Calculations with MACE-MPA-0 in MACE 0.3.16 provided the volume per atom, formation energy and density for the 9 crystals of space group I-4m2 that contain phosphorus in the following table.

| crystal | volume per atom (Å³) | formation energy (eV/atom) | density (g/cm³) |
|---|---|---|---|
| Al2GaP2N | 16.586 | −0.655 | 3.3 |
| Al5As4P | 22.812 | −0.510 | 3.4 |
| Al2GaAs2P | 22.532 | −0.480 | 3.7 |
| Ga5As4P | 23.058 | −0.363 | 4.9 |
| GaInAsP | 25.184 | −0.287 | 4.8 |
| In5As4P | 29.055 | −0.243 | 5.2 |
| In3Sb2P | 32.637 | −0.128 | 5.2 |
| CdNiPCl | 20.328 | −0.093 | 4.9 |
| In5AsP2N2 | 22.297 | 0.005 | 5.5 |

Among these crystals, the highest formation energy belongs to In5AsP2N2, at 0.005 eV/atom, and the lowest to Al2GaP2N, at −0.655 eV/atom. Crystals with a higher formation energy mostly have a higher density as well. This does not hold for CdNiPCl and In5As4P. The formation energy of CdNiPCl is higher (−0.093 eV/atom against −0.243 eV/atom), while its density is lower (4.9 g/cm³ against 5.2 g/cm³). Taking only the 3 crystals that contain aluminium, the mean formation energy comes to −0.548 eV/atom. The remaining crystals give −0.185 eV/atom.